Films with (001) faces: density of states near the Fermi level and work function

Let us work through a set of 10 films with (001) faces. Their density of states near the Fermi level and work function were calculated with VASP 6.6.1 at the r2SCAN+rVV10 level and are listed below. Keep in mind that the geometries come from an earlier relaxation with r2SCAN.

| crystal | crystal structure | film | DOS within 0.2 eV of the Fermi level (states/eV per atom) | work function (eV) |
|---|---|---|---|---|
| Sr(001) | bcc | 11.7 Å | 1.621 | 2.6 |
| Mo(001) | bcc | 9.4 Å | 0.975 | 3.9 |
| Pt2Mo(001) | Immm | 16.5 Å | 0.766 | 5.6 |
| VC(001) | rock salt | 22.6 Å | 0.546 | 4.3 |
| YbSi(001) | Cmcm | 7.7 Å | 0.541 | 3.6 |
| HfTa2Ge6(001) | C222 | 20.5 Å | 0.433 | 4.3 |
| ZrN(001) | rock salt | 11.4 Å | 0.340 | 2.3 |
| ZrTa2C3(001) | I4/mmm | 13.5 Å | 0.331 | 3.7 |
| LiTiO2(001) | I4_1/amd | 6.3 Å | 0.253 | 2.2 |
| MoO2(001) | P4_2/mnm | 6.7 Å | 0.204 | 4.2 |

Plotting density of states near the Fermi level against work function for this table would show a scatter without a clear trend.